Calculated defect formation energy and maximum shift of a host atom of point defects in crystals that contain germanium

These are my PBEsol results from CP2K 2026.2 for 19 point defects in crystals that contain germanium, listing the defect formation energy and maximum shift of a host atom of each.

| crystal | crystal structure | defect | defect formation energy (eV) | max. shift of a host atom (Å) |
|---|---|---|---|---|
| Hf3GeO8 | C2 | O vacancy (site 2 of 4), cell of 23 atoms | 6.314 | 0.21 |
| GeO2 | Pa-3 | O interstitial, cell of 25 atoms | 4.609 | 0.57 |
| Si3GeO8 | P1 | Ge-on-Si antisite (site 2 of 3), cell of 24 atoms | 3.820 | 0.52 |
| SiGeO4 | P-42_1m | Ge-on-Si antisite, cell of 24 atoms | 3.438 | 0.09 |
| NbGe2 | P6_222 | Nb-on-Ge antisite, cell of 27 atoms | 2.566 | 0.09 |
| Si5Ge7 | R3 | Si vacancy (site 3 of 5), cell of 23 atoms | 2.418 | 0.40 |
| Ge7Sn | P3m1 | Sn vacancy, +3% biaxial strain in the (0001) plane, cell of 31 atoms | 2.180 | 0.55 |
| SiGe7 | P3m1 | Si vacancy, cell of 31 atoms | 2.109 | 0.60 |
| Ca2Ge2Sn | P4/mbm | Sn-on-Ca antisite, cell of 30 atoms | 2.004 | 0.04 |
| GeSn2Te2Se | P3m1 | Se interstitial, cell of 25 atoms | 1.743 | 0.85 |
| Ge3PbTe4 | Cm | Pb-on-Te antisite (site 2 of 3), cell of 24 atoms | 1.705 | 0.12 |
| Ge3TeSeS | P3m1 | Ge-on-S antisite, cell of 24 atoms | 1.416 | 0.09 |
| Ge | diamond | H interstitial, cell of 33 atoms | 1.366 | 0.44 |
| Si3Ge | Imm2 | H interstitial, +1% biaxial strain in the (010) plane, cell of 33 atoms | 1.240 | 0.44 |
| Ge2Sb2Te5 | Cm | Sb vacancy (site 2 of 2), cell of 35 atoms | 1.142 | 0.86 |
| Ge4Te3S | Pm | Ge vacancy (next to 1 S and 5 Te), cell of 31 atoms | 0.678 | 0.26 |
| Si3Ge2Sn | Imm2 | Si-on-Sn antisite, cell of 30 atoms | -0.359 | 0.19 |
| Si2Ge7Sn | R3m | Ge-on-Sn antisite, cell of 40 atoms | -0.401 | 0.16 |
| Si2Ge3C | P3m1 | Ge-on-C antisite, cell of 54 atoms | -2.476 | 0.32 |

For these entries the maximum shift of a host atom and the defect formation energy look unrelated, at least without a clear trend one way or the other. The maximum shift of a host atom ranges from 0.04 Å for the Sn-on-Ca antisite in Ca2Ge2Sn up to 0.86 Å for the Sb vacancy in Ge2Sb2Te5. I treated the defects as neutral and took the pure elements as the reference for exchanged atoms.